Listed are 7 crystals that contain silicon together with their volume per atom and Young's modulus. The values were calculated in SevenNet with SevenNet-0.

```
crystal              volume per atom (Å³)  Young's modulus (GPa)
ZnSiO3 (R3c)                          8.7                  299.2
CoNiSiGe (Pmc2_1)                    12.7                  115.6
TiNi2MoSi2 (Pmc2_1)                  13.0                  138.8
HfCoNiSi2 (I-4m2)                    13.5                  122.0
TiNbSi4 (F222)                       14.6                  161.4
TiSiO4 (Fmmm)                        21.6                   54.2
Si3Ge3Sn2 (Pm)                       24.9                   47.2
```

At the upper end of the volume per atom values stands Si3Ge3Sn2, with 24.9 Å³. At the lower end stands ZnSiO3, with 8.7 Å³. For most pairs of crystals in the table, the one with the higher Young's modulus has the smaller volume per atom. TiNbSi4 and CoNiSiGe illustrate that the relation is not strict: TiNbSi4 has the higher Young's modulus of the two (161.4 GPa against 115.6 GPa), yet the larger volume per atom (14.6 Å³ against 12.7 Å³).

The calculations do not show that every one of these crystals can be produced, and a number of them are purely hypothetical.